The table below lists the surface energy, minimum direct gap and mean nearest-neighbour distance of 14 films with (11-20) faces, as calculated with PBE in VASP.

| crystal | crystal structure | film | surface energy (J/m²) | minimum direct gap (eV) | mean nearest-neighbour distance (Å) |
|---|---|---|---|---|---|
| Sb(11-20) | R-3m | 6.6 Å | 0.4 | 0.43 | 2.806 |
| AgInTe2(11-20) | R3m | 4.7 Å | 0.1 | 1.48 | 2.742 |
| Mg4SiGe(11-20) | R-3m | 9.0 Å | 0.8 | 0.43 | 2.715 |
| AgSbTeSe(11-20) | P3m1 | 6.4 Å | 0.2 | 0.39 | 2.677 |
| Cd2AsBr(11-20) | P3m1 | 9.0 Å | 0.1 | 0.85 | 2.631 |
| Zn3Cd2Te3Se2(11-20) | R3m | 6.6 Å | 0.2 | 1.56 | 2.577 |
| ZnHgTeSe(11-20) | R3m | 8.8 Å | 0.1 | 1.04 | 2.576 |
| MgCdS2(11-20) | R-3m | 15.2 Å | 0.7 | 0.87 | 2.567 |
| ZnPtAs2(11-20) | R3m | 4.1 Å | 0.3 | 0.87 | 2.406 |
| Ga5As4P(11-20) | R3m | 4.0 Å | 0.4 | 1.79 | 2.397 |
| MgZnSeS(11-20) | R3m | 4.0 Å | 0.3 | 2.96 | 2.337 |
| ScInO3(11-20) | R3c | 8.2 Å | 1.2 | 1.96 | 2.063 |
| LaAlO3(11-20) | R-3c | 8.1 Å | 1.2 | 3.80 | 1.975 |
| LiAlO2(11-20) | R-3m | 5.7 Å | 1.9 | 3.50 | 1.853 |

LaAlO3(11-20) is found to have the largest minimum direct gap in the table (3.80 eV), while AgSbTeSe(11-20) has the smallest (0.39 eV). For most entries, a larger mean nearest-neighbour distance is accompanied by a smaller minimum direct gap.

This does not hold for AgInTe2(11-20) and Cd2AsBr(11-20). The mean nearest-neighbour distance of AgInTe2(11-20) is larger (2.742 Å against 2.631 Å), but its minimum direct gap is larger (1.48 eV against 0.85 eV). Another deviation is observed for Zn3Cd2Te3Se2(11-20) relative to ZnPtAs2(11-20). The mean nearest-neighbour distance of Zn3Cd2Te3Se2(11-20) is larger (2.577 Å versus 2.406 Å), whereas the minimum direct gap of Zn3Cd2Te3Se2(11-20), at 1.56 eV, is larger than that of ZnPtAs2(11-20), at 0.87 eV. Taken together, the 3 crystals that contain oxygen give a mean minimum direct gap of 3.09 eV, the remaining ones a mean of 1.15 eV.